Listed here are 15 crystals of three elements, each with its density, formation energy, effective hole mass and volume per atom as calculated in VASP at the rVV10 level.

```
crystal    structure  density (g/cm³)  formation energy (eV/atom)  hole mass (mₑ)  volume per atom (Å³)
GeBi2Te4        R-3m            6.965                       -0.19             0.1                34.093
TaNbN2          Imm2           11.152                       -1.16             0.2                11.237
Sc2TeSe2        R-3m            4.616                       -1.45             0.3                27.015
Sn2SeS        Pmn2_1            5.257                       -0.53             0.3                27.515
Tl2ICl          Amm2            6.572                       -0.98             0.4                36.076
ZnPbTe2         P3m1            5.819                       -0.26             0.4                37.650
InBiSe3          R3m            6.568                       -0.42             0.4                28.352
Sc2SnTe4        R-3m            5.351                       -0.87             0.5                31.873
Ge2SeS        Pmc2_1            4.490                       -0.34             0.6                23.698
Zn2Al2Se5      P-3m1            4.559                       -0.65             0.6                23.454
GeSnS2        Pmc2_1            4.418                       -0.51             0.7                24.002
MgBe3C8         Immm            1.913                        0.59             0.9                10.667
Ga2Ge2O5       P-3m1            5.505                       -1.35             1.0                12.224
PtSn3S8        P-3m1            4.995                       -0.48             2.1                22.374
Si2SnO6           C2            3.570                       -2.39             2.9                13.998
```

The density and the effective hole mass broadly move in opposite directions here, with a higher density typically paired with a smaller effective hole mass. Ga2Ge2O5 and Sc2TeSe2 break the pattern: Ga2Ge2O5 has the higher density of the two (5.505 g/cm³ versus 4.616 g/cm³), and still its effective hole mass (1.0 mₑ) is larger than that of Sc2TeSe2 (0.3 mₑ).